## Computed formation energy and volume per atom for crystals that contain gallium

Calculations with SevenNet-l3i5 in SevenNet 0.13.0 gave the formation energy and volume per atom listed here for 20 crystals that contain gallium.

```
crystal            formation energy (eV/atom)  volume per atom (Å³)
Al3GaAg4O8 (R-3m)                     -1.7752                 11.68
GaCoCuSb (Pmc2_1)                     -0.0714                 15.78
Al2GaInN4 (Pm)                        -0.7783                 12.14
TiGa3 (I4/mmm)                        -0.3908                 15.95
Lu3Ga4InO12 (R3)                      -2.3655                 12.15
La2TiGaO6 (R-3)                       -2.9410                 12.33
GaIn2As3 (P3m1)                       -0.2532                 27.72
Sc3GaN4 (Cmmm)                        -1.4566                 11.22
ScGa2InO6 (R3)                        -2.1552                 11.28
ScGaO3 (Cm)                           -2.6078                 11.64
Ga6InSb5As2 (R3m)                     -0.1584                 28.68
YGa3O6 (R3)                           -2.2024                 11.12
AlGaAg2Se4 (Ama2)                     -0.4705                 25.94
GaInAsP (P3m1)                        -0.2893                 25.24
AlGaIn4As6 (Cm)                       -0.2977                 27.60
Ga2InP3 (Cmc2_1)                      -0.3494                 22.67
ScGa2InO6 (Cm)                        -2.1111                 12.44
LaScGa2O6 (I-42m)                     -2.5312                 11.29
Al2GaInO6 (Cm)                        -2.3132                 11.18
AlGa4P5 (Imm2)                        -0.4670                 20.82
```

The smallest volume per atom in the table belonged to YGa3O6 (11.12 Å³), the largest to Ga6InSb5As2 (28.68 Å³). A larger volume per atom tended to go with a higher formation energy. A counterexample was La2TiGaO6 compared with Sc3GaN4. Its volume per atom of 12.33 Å³ exceeded the 11.22 Å³ of Sc3GaN4, but its formation energy of -2.9410 eV/atom was lower than the -1.4566 eV/atom of Sc3GaN4. A further exception appeared when AlGaAg2Se4 was compared with GaCoCuSb. Despite the larger volume per atom of AlGaAg2Se4 (25.94 Å³, against 15.78 Å³ for GaCoCuSb), the formation energy of AlGaAg2Se4 came out lower: -0.4705 eV/atom for AlGaAg2Se4 and -0.0714 eV/atom for GaCoCuSb. The volume per atom of Al2GaInN4 (12.14 Å³) was close to that of La2TiGaO6 (12.33 Å³), yet their formation energy differed clearly, -0.7783 eV/atom against -2.9410 eV/atom.